The following table reports calculated minimum direct gap and ionisation energy for 12 films that contain antimony, obtained with PBE in GPAW. All calculations were performed on structures that had previously been relaxed with r2SCAN.

```
crystal         crystal structure                    film  minimum direct gap (eV)  ionisation energy (eV)
KCdSb(100)                 P4/nmm                  19.2 Å                    0.297                    3.21
CdSb(010)                    Pbca                   8.3 Å                    0.911                    4.46
InSb(10-10)              wurtzite                  15.9 Å                    0.365                    4.50
Ga3Sb2As(010)                Imm2                  12.7 Å                    0.458                    4.56
In3SbP2(010)                 Imm2                  19.3 Å                    0.330                    4.58
Ga3Sb2P(010)                 Imm2                   6.2 Å                    0.409                    4.71
AlSb(110)             zinc blende                   8.7 Å                    1.381                    4.72
Al2SbAs(110)                    –  9 Å, As at the surface                    0.997                    5.00
In2SbP(11-20)                P3m1                   4.4 Å                    1.703                    5.08
AlInSbP(11-20)                R3m                   6.4 Å                    0.566                    5.10
MgSb2O6(100)             P4_2/mnm                   9.4 Å                    1.770                    8.11
CsSbF6(11-20)                 R-3                   7.6 Å                    5.674                    9.46
```

- A higher ionisation energy is, for most of the crystals, accompanied by a larger minimum direct gap.
- This trend is not without exceptions. In3SbP2(010) has a higher ionisation energy than CdSb(010) (4.58 eV against 4.46 eV), yet its minimum direct gap is smaller (0.330 eV against 0.911 eV).
- Values of the minimum direct gap span the interval between 0.297 eV, found for KCdSb(100), and 5.674 eV, found for CsSbF6(11-20).